### Table of Poisson's ratio, volume per atom and Debye temperature for crystals that contain silicon

The table lists Poisson's ratio, volume per atom and Debye temperature for 11 crystals that contain silicon, calculated with PET-OMat-S in UPET.

```
crystal     structure  Poisson's ratio  volume per atom (Å³)  elastic Debye temperature (K)
NiPdPtSi       Pmc2_1           0.3824                  14.0                            274
SiSn        rock salt           0.3362                  22.7                            214
Ta4V6SiSn       P-3m1           0.3283                  15.5                            346
ZrNi2IrSi4         Pm           0.3280                  14.3                            387
Ca3SiTe         P-6m2           0.3239                  30.5                            229
SiGe2Pb         P-4m2           0.2817                  27.2                            228
TiTaSi         P3_212           0.2815                  16.0                            406
YAl2SiGe         P3m1           0.2603                  20.6                            387
TaNbW2Si5          Cm           0.2525                  15.0                            459
Si9Ge2Sn           Cm           0.2242                  22.0                            467
MoSiGe           Cmmm           0.1842                  14.4                            584
```

Poisson's ratio ranges from 0.1842 for MoSiGe to 0.3824 for NiPdPtSi. A higher Debye temperature is mostly accompanied by a lower Poisson's ratio. The tendency does not hold for Ta4V6SiSn compared with SiGe2Pb. Although the Debye temperature of Ta4V6SiSn is higher (346 K against 228 K), its Poisson's ratio, 0.3283, is higher than the 0.2817 of SiGe2Pb. Of the crystals in the table, 4 contain germanium. Their mean Poisson's ratio is 0.2376, compared with 0.3190 for the others.